This table lists the change in volume per atom, substitution energy and distance to the site's neighbours of 10 point defects in crystals that contain barium. All values were calculated with SevenNet-l3i5+D3(BJ) in SevenNet 0.13.0.

```
crystal,crystal structure,defect,change in volume (%),substitution energy (eV),mean distance to neighbours (Å)
Ba2MgP2,Ibam,"S-doped, cell of 30 atoms",-0.2,-1.727,2.6163
Ba2HfPbO6,P4/mmm,"F-doped, cell of 40 atoms",1.2,-1.592,2.2973
BaTiO3,R3m,"F-doped, cell of 35 atoms",-0.2,-0.967,2.2328
BaIF,P4/nmm,"Br-doped, cell of 24 atoms",-1.2,-0.473,3.9418
Ba2ZrSnO6,P4/mmm,"Sb-doped, cell of 40 atoms",0.2,0.809,2.0349
BaSi6N8,Imm2,"S-doped, cell of 30 atoms",3.1,1.323,2.1150
BaGa4Se7,Pc,"Sb-doped, cell of 24 atoms",1.9,1.522,2.6007
BaAl2Si2O8,P-3,"Ge-doped, cell of 39 atoms",1.1,3.671,1.7514
Ba2SrHf3O9,Cmmm,"Cl-doped, cell of 30 atoms",3.7,3.748,2.5206
BaSr2Hf3O9,P4/mmm,"P-doped, cell of 30 atoms",4.4,6.891,2.4283
```

Compare the substitution energy with the change in volume per atom. On the whole, a higher substitution energy comes with a larger change in volume per atom. Compare Br-doped BaIF with F-doped Ba2HfPbO6. The substitution energy is -0.473 eV for Br-doped BaIF and -1.592 eV for F-doped Ba2HfPbO6. By the tendency, you would expect the opposite of what we find: the change in volume per atom of Br-doped BaIF is smaller, -1.2 % against 1.2 %. The mean substitution energy is 3.016 eV for the 3 crystals that contain hafnium. It is 0.594 eV for all the others.